## The minimum direct gaps of crystals of three elements compared

Here we look at 14 crystals of three elements. Their minimum direct gaps, given in the table, come from calculations with PBEsol+D3(BJ) carried out in SIESTA. We start from structures that had already been relaxed with PBEsol. The mean atomic mass is simply obtained from the formula of each crystal, not from the calculations.

| crystal | mean atomic mass (u) | minimum direct gap (eV) |
|---|---|---|
| GaCuTe2 (I-42d) | 97 | 0.5 |
| InAlN2 (Cm) | 42 | 1.2 |
| Al2InAs3 (I-4m2) | 66 | 1.1 |
| Ag2GeS3 (Cmc2_1) | 64 | 0.7 |
| LuAlO3 (P6_3/mmc) | 50 | 3.8 |
| La4S3O3 (P2/m) | 70 | 1.2 |
| Ga3As2P (Pmm2) | 65 | 0.9 |
| Si3SnO8 (C2/m) | 28 | 3.1 |
| Si2GeN4 (Cc) | 26 | 3.4 |
| AlInO3 (P6_3/mmc) | 38 | 2.6 |
| ZnGa2O4 (spinel) | 38 | 2.8 |
| Si2GeO6 (C222) | 25 | 4.3 |
| LaBO3 (Pnma) | 40 | 4.8 |
| Mg3ZnO4 (C2/m) | 25 | 3.7 |

- The minimum direct gap ranges from 0.5 eV for GaCuTe2 up to 4.8 eV for LaBO3.
- If we order the crystals by mean atomic mass, the minimum direct gap mostly decreases along the list, so a higher mean atomic mass tends to come with a smaller minimum direct gap.
- LaBO3 and Si2GeN4 go against this tendency. LaBO3 has the higher mean atomic mass (40 u against 26 u), yet its minimum direct gap is larger: 4.8 eV against 3.4 eV.
- Among the crystals, 8 contain oxygen. Their mean minimum direct gap is 3.3 eV, against 1.3 eV for the others.